**Crystals of three elements: maximum zone-centre phonon frequency without LO shift, mean nearest-neighbour distance and density**

For 13 crystals of three elements I calculated the maximum zone-centre phonon frequency without LO shift, mean nearest-neighbour distance and density with optB88-vdW, using CP2K, and collected the results in the table below. The mean atomic mass is listed for reference. It is fixed by the composition, not computed.

| crystal | structure | max. phonon at Γ, no LO shift (cm⁻¹) | mean atomic mass (u) | mean nearest-neighbour distance (Å) | density (g/cm³) |
|---|---|---|---|---|---|
| ZnSiN2 | P3m1 | 992.3 | 30.4 | 1.79 | 4.668 |
| AlCuO2 | R-3m | 727.9 | 30.6 | 1.91 | 4.966 |
| Ca2PCl | R-3m | 278.4 | 36.6 | 2.88 | 2.394 |
| Al6CuRu2 | C2/m | 417.7 | 47.5 | 2.61 | 5.524 |
| ZnGeS2 | P4mm | 298.9 | 50.5 | 2.47 | 3.849 |
| SrCaSi | Pnma | 239.0 | 51.9 | 3.10 | 2.888 |
| Zr3SeS5 | R3 | 317.5 | 57.0 | 2.58 | 4.089 |
| HfSnS4 | P2/m | 317.6 | 70.9 | 2.57 | 5.100 |
| La2AlSi | Amm2 | 312.3 | 83.2 | 2.90 | 4.986 |
| In3As2P | I-4m2 | 285.6 | 87.5 | 2.65 | 5.027 |
| Sc2AgAu | Heusler | 202.7 | 98.7 | 2.94 | 8.339 |
| In2SbAs | P3m1 | 192.7 | 106.6 | 2.74 | 5.292 |
| TiMo3Te8 | P-6m2 | 271.4 | 113.0 | 2.78 | 6.739 |

In this set, ZnSiN2 has the highest maximum zone-centre phonon frequency without LO shift, 992.3 cm⁻¹, and In2SbAs the lowest, 192.7 cm⁻¹. Looking down the columns, crystals with a larger mean nearest-neighbour distance usually show a lower maximum zone-centre phonon frequency without LO shift. Compare Al6CuRu2 with ZnGeS2. Although Al6CuRu2 has the larger mean nearest-neighbour distance, 2.61 Å against 2.47 Å, its maximum zone-centre phonon frequency without LO shift of 417.7 cm⁻¹ is higher than that of ZnGeS2, 298.9 cm⁻¹. A further case is La2AlSi against In2SbAs. With 2.90 Å against 2.74 Å, La2AlSi has the larger mean nearest-neighbour distance, but its maximum zone-centre phonon frequency without LO shift is higher: 312.3 cm⁻¹ against 192.7 cm⁻¹.